**Table of maximum atomic spin moment and maximum gap near the Fermi level for point defects in crystals that contain molybdenum**

For 13 point defects in crystals that contain molybdenum I calculated the maximum atomic spin moment and maximum gap near the Fermi level with HSE06 in VASP. The results are in the table that follows. All structures used here had already been relaxed with r2SCAN.

| crystal | crystal structure | defect | max. spin moment of an atom (μB) | max. gap near the Fermi level (eV) |
|---|---|---|---|---|
| CaMoO4 | I4_1/a | Na-doped, cell of 48 atoms | 0.097 | 4.5 |
| MgMoO4 | P2/c | V-doped, cell of 24 atoms | 0.314 | 2.9 |
| SrMoO4 | I4_1/a | Ti-doped, cell of 24 atoms | 0.686 | 2.8 |
| Mg3MoN4 | Pmn2_1 | Ag-doped, cell of 32 atoms | 0.253 | 2.7 |
| MoBiF6 | R-3 | Pb-doped, cell of 32 atoms | 2.621 | 2.6 |
| Zn3MoN4 | Pmn2_1 | O-doped, cell of 32 atoms | 0.743 | 2.2 |
| MoO2 | fluorite | P-doped, cell of 48 atoms | 1.820 | 2.0 |
| NiMoO4 | P2/c | F-doped, cell of 24 atoms | 1.713 | 2.0 |
| Ba3MoO6 | C2/m | P-doped, cell of 30 atoms | 0.322 | 1.7 |
| Mo2SeS3 | – | 8.33% P, sheet | 0.190 | 1.3 |
| WMoSe2S2 | – | Bi-doped, sheet, cell of 36 atoms | 0.207 | 1.2 |
| MoSe2 | – | 25% V, sheet | 1.142 | 0.6 |
| MoTe2 | – | 12.5% As, sheet | 0.276 | 0.5 |

Comparing maximum atomic spin moment with maximum gap near the Fermi level across these crystals gives no recognisable trend. I split the table into the 3 crystals that contain selenium and the remainder. The mean maximum gap near the Fermi level is 1.0 eV in the first group and 2.4 eV in the second. No crystal in the table exceeds Na-doped CaMoO4 in maximum gap near the Fermi level (4.5 eV), and none falls below MoTe2 with 12.5% As (0.5 eV).